### Outward shift of the neighbours and density of states near the Fermi level in point defects in crystals that contain nitrogen

Listed here are 6 point defects in crystals that contain nitrogen with their outward shift of the neighbours and density of states near the Fermi level, as calculated with LDA in CP2K.

| crystal | crystal structure | defect | mean outward shift of neighbours (Å) | DOS within 0.4 eV of the Fermi level (states/eV per atom) |
|---|---|---|---|---|
| Al2InPN2 | P3m1 | P vacancy, cell of 23 atoms | −0.128 | 0.128 |
| Al3Ga3PN5 | P3m1 | N vacancy (site 5 of 5), cell of 35 atoms | −0.093 | 0.161 |
| In3AsPN | P3m1 | P vacancy, cell of 23 atoms | −0.285 | 0.223 |
| Ti5CN4 | C2/m | Ti vacancy (next to 6 N), cell of 29 atoms | 0.078 | 0.288 |
| Ti4CN3 | Pm-3m | Ti vacancy (next to 2 C and 4 N), cell of 31 atoms | 0.044 | 0.311 |
| Ca6SiBiN2 | Fm-3m | Bi-on-Si antisite, cell of 40 atoms | 0.052 | 0.377 |

No crystal here exceeds the outward shift of the neighbours of the Ti vacancy in Ti5CN4, which is 0.078 Å, and none falls below that of the P vacancy in In3AsPN, which is −0.285 Å. Where one crystal has a higher density of states near the Fermi level than another, its outward shift of the neighbours is usually larger too. The outward shift of the neighbours of the P vacancy in In3AsPN is smaller than that of the P vacancy in Al2InPN2 (−0.285 Å against −0.128 Å), even though the P vacancy in In3AsPN has the higher density of states near the Fermi level (0.223 states/eV per atom against 0.128 states/eV per atom).